## Density, minimum direct gap and maximum zone-centre phonon frequency without LO shift across crystals of space group C2/c

This page collects the calculated density, minimum direct gap and maximum zone-centre phonon frequency without LO shift of 8 crystals of space group C2/c, obtained with r2SCAN in the unnamed plane-wave code.

| crystal | density (g/cm³) | minimum direct gap (eV) | max. phonon at Γ, no LO shift (cm⁻¹) |
|---|---|---|---|
| CaZnSi2O6 | 3.9 | 5.1 | 1050.94 |
| ScTaO4 | 7.3 | 4.4 | 821.83 |
| MgTeH2O5 | 3.6 | 3.2 | 3336.11 |
| SbO2 | 6.6 | 2.9 | 801.15 |
| Sc2GaN3 | 5.2 | 1.9 | 664.67 |
| YBiO4 | 7.6 | 1.3 | 641.02 |
| LuBiO4 | 9.7 | 1.1 | 642.31 |
| Sr3Si2Sb4 | 4.5 | 0.8 | 434.74 |

MgTeH2O5 has the highest maximum zone-centre phonon frequency without LO shift in the table, 3336.11 cm⁻¹, and Sr3Si2Sb4 the lowest maximum zone-centre phonon frequency without LO shift, 434.74 cm⁻¹. Where the maximum zone-centre phonon frequency without LO shift is higher, the minimum direct gap is usually larger too. Not all crystals follow this. MgTeH2O5 has a higher maximum zone-centre phonon frequency without LO shift than CaZnSi2O6 (3336.11 cm⁻¹ against 1050.94 cm⁻¹) but a smaller minimum direct gap (3.2 eV against 5.1 eV).